**Crystals of space group F-43m: mean nearest-neighbour distance, elastic constant C44 and density**

Calculations with MACE-MPA-0 in MACE give the mean nearest-neighbour distance, elastic constant C44 and density shown here. The set holds 9 crystals of space group F-43m. Unlike the other values, the mean atomic mass is not computed. It is read off the formula.

| crystal | mean nearest-neighbour distance (Å) | mean atomic mass (u) | C44 (GPa) | density (g/cm³) |
|---|---|---|---|---|
| MnNiAuGe | 2.6912 | 95.81 | 20.02 | 10.60 |
| InCd2Pd | 2.9559 | 111.52 | 22.23 | 9.31 |
| InAgAu2 | 2.9110 | 154.16 | 31.49 | 13.48 |
| InMo4Se8 | 2.5175 | 86.95 | 35.91 | 6.62 |
| CaZnRh4O8 | 2.0730 | 46.08 | 40.37 | 6.23 |
| InCoNiCu | 2.5984 | 74.00 | 62.69 | 9.10 |
| GaCoNiCu | 2.4827 | 62.72 | 108.61 | 8.84 |
| AlCoNiCu | 2.4712 | 52.04 | 119.51 | 7.44 |
| ScTaIr6B | 2.2428 | 154.45 | 145.73 | 17.87 |

As a rule, a higher elastic constant C44 goes with a smaller mean nearest-neighbour distance. Some crystals may not follow it. Take GaCoNiCu and CaZnRh4O8. GaCoNiCu has the higher elastic constant C44, 108.61 GPa against 40.37 GPa. But its mean nearest-neighbour distance is larger, 2.4827 Å against 2.0730 Å.